### Crystals of space group P4/mbm that contain iodine compared by density, mean nearest-neighbour distance and lattice parameter c

Using UPET 0.3.1 with PET-OMat-S, we obtained the density, mean nearest-neighbour distance and lattice parameter c of 7 crystals of space group P4/mbm that contain iodine, listed in the table below.

```
crystal   density (g/cm³)  mean nearest-neighbour distance (Å)   c (Å)
KBaI3                3.28                                 3.51  6.7278
KCaI3                3.41                                 3.25  6.2260
CsGeI3               4.49                                 3.22  6.0553
KScI2N2              3.22                                 2.35  5.3346
CsPbI3               4.72                                 3.38  6.5053
CsSnI3               4.30                                 3.34  6.3823
NaScI2N2             3.23                                 2.31  5.3005
```

KBaI3 reaches the largest lattice parameter c in the table (6.7278 Å), while NaScI2N2 has the smallest (5.3005 Å). Sorted by mean nearest-neighbour distance, the crystals stand in exactly the same order as sorted by lattice parameter c, without exception. The series CsGeI3 6.0553 Å, CsSnI3 6.3823 Å, CsPbI3 6.5053 Å replaces one element by the next heavier one in its group. The lattice parameter c grows each time.